Maximum atomic spin moment and maximum gap near the Fermi level of point defects in crystals that contain silicon

The table lists 10 point defects in crystals that contain silicon. For each, it gives the maximum atomic spin moment and maximum gap near the Fermi level. All values were calculated with mBJ in VASP 6.6.1. The crystal structures were relaxed beforehand with r2SCAN.

| crystal | crystal structure | defect | max. spin moment of an atom (μB) | max. gap near the Fermi level (eV) |
|---|---|---|---|---|
| CrSi2 | P6_222 | Re-doped, cell of 27 atoms | 0.344 | 0.3 |
| Si2Ge3SnN8 | Pm | Al-doped, cell of 28 atoms | 0.226 | 2.9 |
| Ti5SiN8 | I-4 | Ga-doped, cell of 28 atoms | 0.100 | 1.6 |
| SiGe5N8 | I-4 | In-doped, cell of 28 atoms | 0.551 | 1.6 |
| SiO2 | P4_2/mnm | Si vacancy, cell of 23 atoms | 0.611 | 4.9 |
| Si3GeO8 | Cmmm | Si vacancy (site 2 of 2), cell of 23 atoms | 0.635 | 3.8 |
| MgSiN2 | Pna2_1 | 12.5% Sb | 0.201 | 2.5 |
| Si3N4 | P6_3/m | Zn-doped, cell of 28 atoms | 0.560 | 3.8 |
| Mg2TiSiO6 | R3 | Mg-on-Ti antisite, cell of 40 atoms | 0.443 | 3.6 |
| Si3Ge3N8 | R3 | Ga-doped, cell of 28 atoms | 0.460 | 3.5 |

Among these crystals, the Si vacancy in SiO2 has the largest maximum gap near the Fermi level. Re-doped CrSi2 has the smallest one. Compare the maximum atomic spin moment with the maximum gap near the Fermi level. Crystals with a larger maximum atomic spin moment mostly have a larger maximum gap near the Fermi level too. This is a tendency, not a rule. Not every pair fits. In-doped SiGe5N8 has the larger maximum atomic spin moment, 0.551 μB compared with 0.226 μB for Al-doped Si2Ge3SnN8. Its maximum gap near the Fermi level, 1.6 eV, is smaller than the 2.9 eV of Al-doped Si2Ge3SnN8. Re-doped CrSi2 and MgSiN2 with 12.5% Sb likewise go against the tendency. The maximum atomic spin moment of Re-doped CrSi2 is 0.344 μB, and that of MgSiN2 with 12.5% Sb is 0.201 μB. The larger maximum atomic spin moment belongs to Re-doped CrSi2. Even so, Re-doped CrSi2 has the smaller maximum gap near the Fermi level. Its value is 0.3 eV, compared with 2.5 eV for MgSiN2 with 12.5% Sb. Averages help here. The 3 crystals that contain oxygen reach a mean maximum gap near the Fermi level of 4.1 eV. The rest give a mean of 2.3 eV.